# Band gap, longitudinal speed of sound and volume per atom of crystals that contain nitrogen

The following table gives calculated values of band gap, longitudinal speed of sound and volume per atom for 10 crystals that contain nitrogen. All calculations used PBE and were run in VASP.

| crystal | structure | band gap (eV) | longitudinal speed of sound (km/s) | volume per atom (Å³) |
|---|---|---|---|---|
| Sc4SeN3 | Pm-3m | 0.000 | 8.08 | 13.9 |
| Al5As2PN2 | R3m | 0.000 | 6.22 | 17.4 |
| TaMoN | R3m | 0.000 | 5.50 | 12.8 |
| HgSiAsN | P3m1 | 0.000 | 4.21 | 19.4 |
| B2AsN | P-4m2 | 0.000 | 9.38 | 9.7 |
| HfVCN | P4/mmm | 0.000 | 7.02 | 10.8 |
| Sc2InN3 | I4/mmm | 0.565 | 7.83 | 12.1 |
| MgSnN2 | P-4m2 | 0.758 | 6.43 | 14.3 |
| Zr2N2O | I4/mmm | 1.589 | 6.92 | 18.0 |
| Ga3AlN4 | P3m1 | 2.143 | 7.80 | 11.5 |

A larger volume per atom mostly goes with a lower longitudinal speed of sound in this table. An exception: Sc4SeN3 has a larger volume per atom than HfVCN (13.9 Å³ and 10.8 Å³), but the longitudinal speed of sound of Sc4SeN3, 8.08 km/s, is higher than that of HfVCN, 7.02 km/s. The longitudinal speed of sound is highest for B2AsN and lowest for HgSiAsN, at 9.38 km/s and 4.21 km/s respectively. Band gaps calculated with PBE are usually smaller than measured ones. With PBE, volumes tend to be slightly too large, and densities correspondingly slightly too low.